## Ionisation energy and band gap across films that contain germanium

These are calculated values, not measured ones: ionisation energy and band gap for 17 films that contain germanium, computed with PBE using SIESTA. The crystal structures were relaxed with PBEsol beforehand, and these calculations use those geometries.

\begin{tabular}{lrrrr}
\hline
crystal & crystal structure & film & ionisation energy (eV) & band gap (eV) \\
\hline
Si2GeSnC2(11-20) & P3m1 & 5.2 Å & 4.4 & 0.00 \\
Si2GeC(11-20) & P3m1 & 8.6 Å & 4.5 & 0.00 \\
SiGeSn(100) & C2/m & 18.7 Å, H-capped & 4.2 & 0.24 \\
GeSnO4(100) & Pmn2\_1 & 9.2 Å & 6.5 & 0.37 \\
Mg6SiGe2(001) & Immm & 13.5 Å & 3.6 & 0.50 \\
CdGeAs2(110) & I-42d & 8.4 Å & 4.9 & 0.61 \\
CdCu2GeSe4(100) & I-42m & 14.3 Å & 5.4 & 0.64 \\
Si3Ge(11-20) & R3m & 7.8 Å, H-capped & 4.7 & 1.22 \\
Al2Ga2GeO8(001) & C2/m & 7.6 Å & 6.6 & 1.28 \\
Si2GeSn(11-20) & R3m & 6.1 Å, H-capped & 4.7 & 1.49 \\
Si3Ge2(110) & C2/m & 7.7 Å, H-capped & 4.8 & 1.55 \\
GeSn(110) & zinc blende & 4.3 Å, H-capped & 4.8 & 1.69 \\
SiGe2Sn(11-20) & R3m & 4.1 Å, H-capped & 4.9 & 2.02 \\
Al4GeO8(001) & C2/m & 22.7 Å & 6.6 & 2.05 \\
GeO2(001) & rutile & 5.8 Å & 8.0 & 2.23 \\
SiGeO4(110) & I4\_1md & 8.6 Å & 8.4 & 2.83 \\
HfGeO4(010) & P2\_1/m & 5.8 Å & 7.5 & 4.51 \\
\hline
\end{tabular}

There is a tendency for the ionisation energy to be higher where the band gap is larger. Si2GeSn(11-20) and GeSnO4(100) go against this: the band gap of Si2GeSn(11-20) is larger (1.49 eV against 0.37 eV), yet its ionisation energy is lower (4.7 eV against 6.5 eV). A further exception is SiGe2Sn(11-20) compared with Al2Ga2GeO8(001). Its band gap is larger (2.02 eV vs. 1.28 eV), while its ionisation energy is lower (4.9 eV vs. 6.6 eV). The extremes of the ionisation energy are SiGeO4(110) at 8.4 eV and Mg6SiGe2(001) at 3.6 eV. Of these crystals, 6 contain oxygen. Their mean ionisation energy is 7.3 eV, while the others have a mean of 4.6 eV.